Mean nearest-neighbour distance and density of crystals that contain zirconium

Table 1 gives calculated values of mean nearest-neighbour distance and density for 12 crystals that contain zirconium. The calculations used PBE and were run in GPAW 26.7.0.

| crystal | structure | mean nearest-neighbour distance (Å) | density (g/cm³) |
|---|---|---|---|
| ZrHfW2P4 | Pmm2 | 2.51 | 9.69 |
| ZrCd2 | I4/mmm | 3.09 | 8.15 |
| ZrHfTi2N4 | I4/mmm | 2.21 | 8.03 |
| ZrHfSi2 | Pmc2_1 | 2.60 | 7.74 |
| ZrCoP | P-62m | 2.47 | 7.13 |
| ZrHfSi4 | F222 | 2.65 | 6.42 |
| ZrHO | half-Heusler | 2.17 | 5.67 |
| ZrTiNb2Si4 | Pmmm | 2.61 | 5.62 |
| Zr3HfSi8 | Amm2 | 2.58 | 5.61 |
| ZrTiO4 | Pmmm | 2.02 | 4.73 |
| ZrSiC2 | P3m1 | 1.98 | 4.42 |
| Li2ZrTi | Imma | 2.93 | 3.16 |

The mean nearest-neighbour distance ranges from 1.98 Å for ZrSiC2 to 3.09 Å for ZrCd2. The density and the mean nearest-neighbour distance do not appear to be related in any clear way in these data. The density is almost identical for ZrCd2 (8.15 g/cm³) and ZrHfTi2N4 (8.03 g/cm³). The mean nearest-neighbour distance, by contrast, is 3.09 Å for ZrCd2 and 2.21 Å for ZrHfTi2N4.